## Crystals that contain nitrogen: band gap and elastic constant C11

Listed here are 11 crystals that contain nitrogen together with their band gap and elastic constant C11. The calculations used PBEsol as implemented in CP2K.

| crystal | structure | band gap (eV) | C11 (GPa) |
|---|---|---|---|
| WMoN2 | P3m1 | 0.00 | 377.65 |
| Al2GaN3 | P3m1 | 2.88 | 378.10 |
| B2PN | R3m | 0.17 | 445.92 |
| Ge3N4 | I-43d | 1.54 | 237.83 |
| YInN2 | P3m1 | 0.48 | 187.76 |
| Sn3N4 | I-43d | 0.42 | 103.20 |
| B4PN3 | P-43m | 1.56 | 569.78 |
| InB3N4 | P-43m | 3.33 | 448.83 |
| CdGeSbN | P3m1 | 0.00 | 109.48 |
| Ca6SiSnN2 | Fm-3m | 0.00 | 103.02 |
| RbN3 | R-3m | 4.07 | 19.14 |

Ge3N4 and B4PN3 match closely in band gap (1.54 eV, 1.56 eV) and still differ clearly in elastic constant C11 (237.83 GPa, 569.78 GPa). No clear trend links band gap to elastic constant C11 in this set.

Band gaps calculated with PBEsol are usually smaller than measured ones.